### Crystals of four elements, elastic constant C12, mean nearest-neighbour distance and density

Listed below are elastic constant C12, mean nearest-neighbour distance and density of 10 crystals of four elements. All values were calculated with GFN1-xTB using tblite 0.8.0.

| crystal | structure | C12 (GPa) | mean nearest-neighbour distance (Å) | density (g/cm³) |
|---|---|---|---|---|
| Al2InAsP4 | P3m1 | 83 | 2.416 | 3.411 |
| AlGa3SbP3 | P3m1 | 60 | 2.433 | 4.006 |
| AlGaIn4P6 | P3m1 | 50 | 2.492 | 4.149 |
| GaInAsP3 | P3m1 | 89 | 2.394 | 4.300 |
| AlGa5SbAs5 | P3m1 | 56 | 2.491 | 4.925 |
| B4SbAs2P | P-42m | 88 | 2.042 | 5.280 |
| YAl2Ga5O12 | R3 | 129 | 1.912 | 5.423 |
| ScGa6InN8 | P-42m | 79 | 1.999 | 5.612 |
| In4As2PN | I-4 | 52 | 2.386 | 5.612 |
| Ga4CdSnO8 | F-43m | 96 | 2.066 | 6.214 |

The elastic constant C12 is highest for YAl2Ga5O12 and lowest for AlGaIn4P6. As a rule, though not in every case, the crystals with a higher elastic constant C12 have a smaller mean nearest-neighbour distance. The tendency fails for GaInAsP3 and ScGa6InN8: elastic constant C12 89 GPa against 79 GPa, mean nearest-neighbour distance 2.394 Å against 1.999 Å. The crystal with the higher elastic constant C12, GaInAsP3, has the larger mean nearest-neighbour distance. These calculations do not show whether all of these crystals can be made, and some exist only on paper.